## Calculated mean nearest-neighbour distance, longitudinal speed of sound and elastic constant C44 of crystals of four elements

I calculated the mean nearest-neighbour distance, longitudinal speed of sound and elastic constant C44 for 17 crystals of four elements with PBEsol, using the unnamed code, and list the results below.

| crystal | structure | mean nearest-neighbour distance (Å) | longitudinal speed of sound (km/s) | C44 (GPa) |
|---|---|---|---|---|
| Cs4ZrHfI12 | R-3m | 3.112 | 1.943 | 5.30 |
| Zn2HgTe2Se | P3m1 | 2.566 | 3.434 | 17.40 |
| MnInAsSe | R3m | 2.536 | 3.917 | 14.79 |
| ZrZnCu2Se4 | I-4 | 2.421 | 3.974 | 14.54 |
| In3AsPN | P3m1 | 2.375 | 4.345 | 24.72 |
| Mg4TeSe2S | P3m1 | 2.553 | 4.462 | 12.34 |
| Ga3In2As2P3 | R3m | 2.423 | 4.958 | 33.66 |
| TaRhWMo | F-43m | 2.722 | 5.053 | 115.99 |
| CaTi2PbO6 | P4mm | 1.986 | 5.189 | 41.76 |
| Zn2AlAgO4 | I-42m | 1.891 | 5.575 | 31.20 |
| Mg2GeSnP4 | I-4 | 2.406 | 5.607 | 40.09 |
| TiRuPb2O6 | P4/mmm | 2.107 | 5.779 | 76.29 |
| Na2TaNbO6 | R3 | 2.014 | 6.072 | 53.54 |
| VWPC | R3m | 2.174 | 6.338 | 101.28 |
| Al4Co2RhRu | I4/mmm | 2.500 | 7.159 | 135.32 |
| BaSrMn2O6 | Fm-3m | 2.076 | 7.271 | 126.03 |
| Ti3Mo3C2O4 | P-3m1 | 2.161 | 8.008 | 121.59 |

On the whole, the longitudinal speed of sound rises with the elastic constant C44, though not for every pair. Zn2HgTe2Se goes against this. Its elastic constant C44 is higher than that of Mg4TeSe2S (17.40 GPa against 12.34 GPa), yet its longitudinal speed of sound is lower (3.434 km/s against 4.462 km/s).